Results for point defects in crystals that contain aluminium: maximum shift of a host atom and outward shift of the neighbours

Calculations with PBEsol, performed in VASP, provide the maximum shift of a host atom and outward shift of the neighbours of the 13 point defects in crystals that contain aluminium tabulated below.

```
crystal     crystal structure                                                      defect  max. shift of a host atom (Å)  mean outward shift of neighbours (Å)
Al5InP6                  P3m1                   P vacancy (site 2 of 6), cell of 47 atoms                          0.426                                 -0.17
Al2S3                    R-3c                          S-on-Al antisite, cell of 30 atoms                          0.310                                  0.09
AlGa4InP6                P3m1            Al-on-P antisite (site 2 of 6), cell of 36 atoms                          0.239                                  0.07
Ba2TaAlO6              P4/mmm                                Al vacancy, cell of 39 atoms                          0.220                                  0.22
Hf2Al3Cu                   Cm                  Hf vacancy (site 2 of 2), cell of 35 atoms                          0.218                                 -0.06
NbAl6W                   Cmmm                  Al vacancy (site 2 of 3), cell of 31 atoms                          0.193                                 -0.06
Al5InAs6                 P3m1           In-on-Al antisite (site 4 of 5), cell of 48 atoms                          0.147                                  0.12
Al5As4P                   R3m           As-on-Al antisite (site 3 of 5), cell of 40 atoms                          0.145                                  0.13
MgAl3                    Cmmm                                Mg vacancy, cell of 31 atoms                          0.120                                 -0.07
TiTa3Al2C2               P3m1                  Ta vacancy (site 2 of 3), cell of 31 atoms                          0.084                                 -0.02
AlGa2As2P                  Pm  As-on-P antisite (next to 3 Al and 1 Ga), cell of 24 atoms                          0.064                                  0.06
AlGa2N3                 I-4m2                         Ga-on-Al antisite, cell of 30 atoms                          0.048                                  0.05
Al2Ga5InN8              I-4m2           Al-on-Ga antisite (site 1 of 2), cell of 32 atoms                          0.046                                 -0.05
```

The crystals the Al vacancy in Ba2TaAlO6 and the P vacancy in Al5InP6 mark the two ends of the range in outward shift of the neighbours, with 0.22 Å and -0.17 Å, respectively. Within this set, the maximum shift of a host atom shows no evident dependence on the outward shift of the neighbours. The 3 crystals that contain arsenic have a mean outward shift of the neighbours of 0.10 Å, compared with 0.00 Å for the remaining ones.